Band gap and surface energy in a set of films with (010) faces

This table collects r2SCAN results for the band gap and surface energy of 9 films with (010) faces. I performed the calculations with GPAW 26.7.0.

| crystal | crystal structure | film | band gap (eV) | surface energy (J/m²) |
|---|---|---|---|---|
| InCuSeS(010) | Cc | 4.0 Å | 1.77 | 0.39 |
| Ti2SiGe(010) | C2/m | 3.6 Å | 0.00 | 1.67 |
| TaWO4(010) | Cmmm | 14.1 Å | 0.00 | 1.44 |
| Sr3As4(010) | Fdd2 | 4.4 Å | 1.31 | 0.55 |
| MoP2(010) | Cmc2_1 | 11.1 Å | 0.00 | 1.36 |
| Ga4Sb3As(010) | Cm | 10.6 Å | 0.80 | 0.57 |
| Ge2SnN4(010) | P2_1/m | 6.4 Å | 0.95 | 1.90 |
| TlBS3(010) | P2_1/c | 11.8 Å | 2.22 | 0.09 |
| ZrTiSi4(010) | P-1 | 15.1 Å | 0.00 | 1.66 |

A larger band gap mostly goes along with a lower surface energy in this set. Compare Ge2SnN4(010) and MoP2(010). The band gap of Ge2SnN4(010) is larger (0.95 eV against 0.00 eV), but its surface energy is higher (1.90 J/m² against 1.36 J/m²), contrary to the tendency. At the upper end of the surface energy values lies Ge2SnN4(010) with 1.90 J/m². At the lower end lies TlBS3(010) with 0.09 J/m².